The table lists formation energy and mean nearest-neighbour distance for 13 crystals of space group Cm, calculated with SevenNet-0 in SevenNet 0.13.0.

| crystal | formation energy (eV/atom) | mean nearest-neighbour distance (Å) |
|---|---|---|
| GeSn4Pb7 | 0.1957 | 2.90 |
| Sc2Cd3SnO8 | -1.9967 | 2.11 |
| CuAgSi4P6 | -0.1470 | 2.27 |
| YSc3ZrHfO10 | -3.5412 | 2.08 |
| HfTiNb2Si8 | -0.5578 | 2.53 |
| In4Ni5Cu2Ag2Pd3 | -0.1219 | 2.64 |
| CoNiCuRh | 0.0972 | 2.49 |
| MgZnTe2 | -0.6949 | 2.72 |
| Mg5Te3Se2 | -1.0278 | 2.69 |
| LuAlGaInO6 | -2.4482 | 1.94 |
| YScGa2N4 | -0.9260 | 2.15 |
| In4BP5 | -0.0761 | 2.34 |
| HfIn2GeO7 | -2.1307 | 1.90 |

The formation energy is highest for GeSn4Pb7, at 0.1957 eV/atom, and lowest for YSc3ZrHfO10, at -3.5412 eV/atom. As formation energy rises, mean nearest-neighbour distance mostly rises too. Against this tendency, the formation energy of CuAgSi4P6 exceeds that of Mg5Te3Se2 (-0.1470 eV/atom against -1.0278 eV/atom), while its mean nearest-neighbour distance is smaller: 2.27 Å against 2.69 Å. CoNiCuRh likewise runs against the trend. Its formation energy of 0.0972 eV/atom is higher than the -0.6949 eV/atom of MgZnTe2, while its mean nearest-neighbour distance of 2.49 Å is smaller than the 2.72 Å of MgZnTe2. Averaged over the 4 crystals that contain oxygen, the formation energy is -2.5292 eV/atom. Over the remaining crystals it is -0.3621 eV/atom.